This entry gives band gap, effective hole mass and formation energy for 6 crystals of space group Cm. The values come from PBEsol calculations in GPAW 26.7.0. These calculations do not show whether all of these crystals can be made. Some exist only on paper.

\begin{tabular}{lrrr}
\hline
crystal & band gap (eV) & hole mass (mₑ) & formation energy (eV/atom) \\
\hline
NaLuC4 & 2.1 & 3.4 & 0.324 \\
MgTi2ZnO6 & 3.1 & 1.4 & -2.643 \\
GaAlN2 & 2.9 & 0.6 & -0.987 \\
SiGeSnC3 & 0.9 & 0.4 & 0.393 \\
ScSbTe2Se & 0.3 & 0.2 & -0.719 \\
Al5InAs5P & 1.4 & 0.2 & -0.411 \\
\hline
\end{tabular}

For band gap, the top value is 3.1 eV, for MgTi2ZnO6. The bottom value is 0.3 eV, for ScSbTe2Se. The effective hole mass follows the band gap in most cases. A larger band gap tends to mean a larger effective hole mass. MgTi2ZnO6 goes against this: its band gap is larger than that of NaLuC4 (3.1 eV against 2.1 eV), yet its effective hole mass is smaller (1.4 mₑ against 3.4 mₑ).